For this exercise we take 11 crystals that contain calcium and tabulate their linear thermal expansion coefficient at 300 K and transverse speed of sound. Every value was calculated with LDA, using Quantum ESPRESSO 7.5.

```
crystal  structure  linear thermal expansion at 300 K (×10⁻⁶/K)  transverse speed of sound (km/s)
CaCl2     fluorite                                           22                               2.6
CaTe     rock salt                                           15                               2.5
CaTl     CsCl type                                           19                               1.7
CaH2      fluorite                                           11                               4.3
CaF2      fluorite                                           16                               3.7
SrCaS2      P4/mmm                                           13                               3.5
CaS      rock salt                                           12                               4.0
Ca2SeS      P4/mmm                                           13                               3.5
CaSe     rock salt                                           14                               3.0
CaO      rock salt                                           11                               4.9
SrCaO2      P4/mmm                                           13                               4.0
```

Where only one element changes, moving down its group, the linear thermal expansion coefficient at 300 K increases each time: CaO 11 ×10⁻⁶/K, CaS 12 ×10⁻⁶/K, CaSe 14 ×10⁻⁶/K, CaTe 15 ×10⁻⁶/K. The linear thermal expansion coefficient at 300 K and the transverse speed of sound broadly move in opposite directions: the crystals with a larger linear thermal expansion coefficient at 300 K are, for the most part, those with a lower transverse speed of sound. Compare CaF2 with CaSe: CaF2 has the larger linear thermal expansion coefficient at 300 K, 16 ×10⁻⁶/K as against 14 ×10⁻⁶/K, and yet its transverse speed of sound (3.7 km/s) is higher than that of CaSe (3.0 km/s).